The following 8 crystals that contain cobalt were calculated with r2SCAN in GPAW 26.7.0, and the table reports their degree of spin polarisation near the Fermi level and maximum atomic spin moment. Unlike the other columns, the mean atomic mass is obtained from the formula rather than from the calculations.

| crystal | structure | degree of spin polarisation (%) | mean atomic mass (u) | max. spin moment of an atom (μB) |
|---|---|---|---|---|
| Y3CoO6 | P-62m | 95.70 | 42.16 | 2.936 |
| CoNi3 | P6_3/mmc | 79.47 | 58.75 | 2.061 |
| Co5Ni4 | I4/mmm | 70.91 | 58.83 | 1.973 |
| Fe3Co2Ni | P4/mmm | 65.28 | 57.35 | 3.086 |
| Co5Pd | P-3m1 | 64.86 | 66.85 | 2.045 |
| AlCoCu | Pmmm | 42.01 | 49.82 | 1.929 |
| Al4CoPtRh2 | P4/mmm | 33.90 | 70.97 | 0.950 |
| BaCo2As2 | I4/mmm | 30.29 | 81.01 | 0.668 |

Taken as a whole, the entries with a larger maximum atomic spin moment also show a higher degree of spin polarisation near the Fermi level in most cases. One departure concerns Fe3Co2Ni and CoNi3. The maximum atomic spin moment is 3.086 μB for Fe3Co2Ni and 2.061 μB for CoNi3, while the degree of spin polarisation near the Fermi level is 65.28 % and 79.47 % respectively, so the degree of spin polarisation near the Fermi level of Fe3Co2Ni is lower despite the larger maximum atomic spin moment. Of all entries, Y3CoO6 shows the highest degree of spin polarisation near the Fermi level (95.70 %). At the other end stands BaCo2As2, with 30.29 %.